Calculated maximum shift of a host atom, outward shift of the neighbours and defect formation energy for point defects in crystals that contain germanium

This file holds maximum shift of a host atom, outward shift of the neighbours and defect formation energy for 11 point defects in crystals that contain germanium. The values come from PET-OMat-S+D3(BJ) calculations run in UPET.

```json
[
  {"crystal": "TiPtGe", "crystal structure": "half-Heusler", "defect": "Ge-on-Pt antisite, cell of 24 atoms", "max. shift of a host atom (Å)": 0.055, "mean outward shift of neighbours (Å)": 0.039, "defect formation energy (eV)": 3.8},
  {"crystal": "CdGeAs2", "crystal structure": "I-42d", "defect": "As-on-Ge antisite, cell of 32 atoms", "max. shift of a host atom (Å)": 0.058, "mean outward shift of neighbours (Å)": 0.036, "defect formation energy (eV)": 0.9},
  {"crystal": "RuGe", "crystal structure": "CsCl type", "defect": "Ge-on-Ru antisite, cell of 32 atoms", "max. shift of a host atom (Å)": 0.075, "mean outward shift of neighbours (Å)": 0.075, "defect formation energy (eV)": 3.3},
  {"crystal": "Ge5Sn3", "crystal structure": "P3m1", "defect": "Sn-on-Ge antisite (site 4 of 5), cell of 32 atoms", "max. shift of a host atom (Å)": 0.127, "mean outward shift of neighbours (Å)": 0.108, "defect formation energy (eV)": 0.0},
  {"crystal": "Si2GeN4", "crystal structure": "Pm", "defect": "N vacancy (site 2 of 8), cell of 27 atoms", "max. shift of a host atom (Å)": 0.141, "mean outward shift of neighbours (Å)": -0.053, "defect formation energy (eV)": 4.8},
  {"crystal": "GaTlGe2Te2", "crystal structure": "R3m", "defect": "Ge-on-Tl antisite, cell of 24 atoms", "max. shift of a host atom (Å)": 0.198, "mean outward shift of neighbours (Å)": -0.165, "defect formation energy (eV)": -0.1},
  {"crystal": "Ge3Sn3N8", "crystal structure": "C2", "defect": "N vacancy (site 2 of 4), cell of 27 atoms", "max. shift of a host atom (Å)": 0.263, "mean outward shift of neighbours (Å)": -0.123, "defect formation energy (eV)": 1.1},
  {"crystal": "Si2GeSn3N8", "crystal structure": "Pm", "defect": "Si-on-Sn antisite (site 2 of 3), cell of 28 atoms", "max. shift of a host atom (Å)": 0.320, "mean outward shift of neighbours (Å)": -0.242, "defect formation energy (eV)": -2.7},
  {"crystal": "Ge2CO2", "crystal structure": "I-4m2", "defect": "Ge vacancy, cell of 24 atoms", "max. shift of a host atom (Å)": 0.543, "mean outward shift of neighbours (Å)": 0.023, "defect formation energy (eV)": 7.8},
  {"crystal": "GeO2", "crystal structure": "P3_221", "defect": "Ge vacancy, cell of 26 atoms", "max. shift of a host atom (Å)": 0.599, "mean outward shift of neighbours (Å)": -0.196, "defect formation energy (eV)": 11.7},
  {"crystal": "GeAsSe", "crystal structure": "–", "defect": "Ge vacancy (site 2 of 2), sheet, cell of 23 atoms", "max. shift of a host atom (Å)": 2.070, "mean outward shift of neighbours (Å)": -0.588, "defect formation energy (eV)": 2.1}
]
```

Among these crystals, the maximum shift of a host atom of the Ge vacancy in GeAsSe is largest, at 2.070 Å. The maximum shift of a host atom of the Ge-on-Pt antisite in TiPtGe is smallest, at 0.055 Å. As a rule of thumb, a larger maximum shift of a host atom comes with a smaller outward shift of the neighbours in this table. Some crystals do not follow it. The Ge vacancy in Ge2CO2 is an exception. Its maximum shift of a host atom is larger than that of the Ge-on-Tl antisite in GaTlGe2Te2 (0.543 Å against 0.198 Å). Yet its outward shift of the neighbours is larger: 0.023 Å against -0.165 Å. Only neutral defects are included. The energies assume exchange of atoms with the pure elements.